The table below gives the density of states near the Fermi level, maximum atomic spin moment, change in volume per atom and distance to the site's neighbours of 10 point defects in crystals that contain manganese, calculated with PBEsol in Quantum ESPRESSO.

| crystal | crystal structure | defect | DOS within 0.4 eV of the Fermi level (states/eV per atom) | max. spin moment of an atom (μB) | change in volume (%) | mean distance to neighbours (Å) |
|---|---|---|---|---|---|---|
| MnTe | NiAs type | Al-doped, cell of 36 atoms | 0.43 | 3.9 | 1.24 | 2.9127 |
| Mn2IrGe | F-43m | 25% Sb | 0.73 | 3.1 | 3.27 | 2.6244 |
| MnS | rock salt | Cd-doped, cell of 32 atoms | 0.57 | 3.8 | 3.06 | 2.5949 |
| MnFe2Ni9 | Cmmm | 11.1% Ag | 0.77 | 3.3 | 5.33 | 2.5766 |
| Na2Mn2AsP | P4mm | Sb-doped, cell of 24 atoms | 0.60 | 1.7 | 4.78 | 2.5751 |
| MnNiSb | half-Heusler | 25% Cu | 0.31 | 3.7 | 2.57 | 2.5736 |
| MnZn | CsCl type | 6.25% Ga | 0.60 | 2.7 | -0.21 | 2.5298 |
| Mn3Fe3Si2 | P-6m2 | 16.7% Ga | 1.06 | 1.5 | 1.40 | 2.5179 |
| Mn2ZnS4 | spinel | In-doped, cell of 28 atoms | 0.59 | 1.9 | 2.12 | 2.4361 |
| Mn3AlC | Pm-3m | 25% B | 0.88 | 1.2 | 1.59 | 1.9258 |

Among these crystals, Al-doped MnTe has the largest maximum atomic spin moment (3.9 μB) and Mn3AlC with 25% B the smallest (1.2 μB). On the whole, the distance to the site's neighbours and the maximum atomic spin moment rise together: a larger distance to the site's neighbours mostly goes with a larger maximum atomic spin moment. One exception is Mn2IrGe with 25% Sb. Its distance to the site's neighbours of 2.6244 Å is larger than the 2.5736 Å of MnNiSb with 25% Cu, but its maximum atomic spin moment, 3.1 μB, is smaller than that of MnNiSb with 25% Cu, 3.7 μB. The distance to the site's neighbours of Cd-doped MnS, 2.5949 Å, is close to the 2.5751 Å of Sb-doped Na2Mn2AsP. Their values of the maximum atomic spin moment are well apart, 3.8 μB and 1.7 μB.